The table below lists the ionisation energy, electron affinity and minimum direct gap of 9 films that contain oxygen, calculated with PBEsol+D3 in SIESTA 5.4.2. The structures themselves were relaxed with PBE, not with the method used for the values.

| crystal | crystal structure | film | ionisation energy (eV) | electron affinity (eV) | minimum direct gap (eV) |
|---|---|---|---|---|---|
| GeSnO4(001) | I4_1/a | 5.5 Å | 7.632 | 6.5 | 1.22 |
| Al2O3(100) | C2/m | 17.4 Å | 6.948 | 2.9 | 4.28 |
| Mg2SnO4(100) | Pbam | 5.2 Å | 6.537 | 4.5 | 2.20 |
| LaAlO3(100) | I4/mcm | 8.1 Å | 6.114 | 2.4 | 3.78 |
| ZnO(10-10) | wurtzite | 8.5 Å | 5.898 | 4.7 | 1.23 |
| Zn2CdO3(11-20) | P3m1 | 10.1 Å | 5.709 | 4.9 | 0.86 |
| Zn3CdO4(11-20) | P3m1 | 8.4 Å | 5.663 | 4.6 | 1.07 |
| MgZnO2(11-20) | P3m1 | 4.9 Å | 5.392 | 3.1 | 2.25 |
| Cd2SiO4(010) | Pbam | 9.7 Å | 5.231 | 4.7 | 0.50 |

The largest minimum direct gap in the table belongs to Al2O3(100) (4.28 eV), the smallest to Cd2SiO4(010) (0.50 eV). In most cases a crystal with a larger minimum direct gap than another has a smaller electron affinity. Not every pair follows this. For GeSnO4(001) and Cd2SiO4(010) the minimum direct gap is 1.22 eV and 0.50 eV, and the electron affinity is 6.5 eV and 4.7 eV, so GeSnO4(001) has the larger minimum direct gap but the larger electron affinity. Averaged over the 3 crystals that contain cadmium, the minimum direct gap is 0.81 eV. The remaining crystals average 2.49 eV. With 1.22 eV and 1.23 eV, GeSnO4(001) and ZnO(10-10) are close in minimum direct gap, yet their electron affinity is quite different, 6.5 eV and 4.7 eV.